This table contains calculated values of mean nearest-neighbour distance, formation energy, density and density of states near the Fermi level for 8 crystals that contain niobium. The calculations used PBEsol and were carried out in VASP 6.6.1.

```
crystal	mean nearest-neighbour distance (Å)	formation energy (eV/atom)	density (g/cm³)	DOS within 0.2 eV of the Fermi level (states/eV per atom)
TaNb2C3 (I4/mmm)	2.211	-0.6552	10.139	0.3
HfNb2CrC4 (R3m)	2.179	-0.5210	9.068	0.5
TiNbO4 (Cmmm)	1.982	-2.9089	5.144	0.6
Nb3Si4As2 (C222)	2.565	-0.5521	6.697	0.3
Ta2Nb2CN3 (C2/m)	2.192	-1.1604	11.840	0.3
Nb3P2C (P-3m1)	2.363	-0.6865	6.860	0.5
Nb5W3 (Cmm2)	2.752	-0.0330	12.620	0.9
Nb2AlCN2 (I4mm)	2.098	-0.9739	6.908	0.3
```

Of all entries, Nb5W3 has the highest formation energy, -0.0330 eV/atom, and TiNbO4 the lowest, -2.9089 eV/atom. Crystals with a larger mean nearest-neighbour distance mostly have a higher formation energy as well. Nb3P2C and HfNb2CrC4 deviate from this tendency. Nb3P2C has the larger mean nearest-neighbour distance of the two (2.363 Å against 2.179 Å), yet its formation energy is lower than that of HfNb2CrC4 (-0.6865 eV/atom against -0.5210 eV/atom).